**Mean nearest-neighbour distance, transverse speed of sound, density and elastic constant C12 of crystals with the fcc structure**

We use VASP with SCAN to calculate the mean nearest-neighbour distance, transverse speed of sound, density and elastic constant C12 of 8 crystals with the fcc structure. The table shows the results.

```
crystal  mean nearest-neighbour distance (Å)  transverse speed of sound (km/s)  density (g/cm³)  C12 (GPa)
Fe                                    2.4051                             4.723            9.426     276.24
Ni                                    2.4449                             3.609            9.431     205.77
Ir                                    2.6781                             3.395           23.500     252.15
Al                                    2.8316                             2.819            2.791      65.08
Cu                                    2.5165                             2.593            9.364     143.31
Zr                                    3.2013                             2.269            6.530      76.36
Pd                                    2.7532                             1.878           11.974     183.38
Ag                                    2.8829                             1.737           10.572      98.13
```

Most crystals follow one pattern here: the larger the mean nearest-neighbour distance, the lower the elastic constant C12. Compared with Ni, Ir goes against the trend. It has a larger mean nearest-neighbour distance, 2.6781 Å instead of 2.4449 Å, and still its elastic constant C12 of 252.15 GPa is higher than the 205.77 GPa of Ni. At 276.24 GPa, the elastic constant C12 of Fe is the highest elastic constant C12 in the table. The lowest elastic constant C12 belongs to Al, with 65.08 GPa.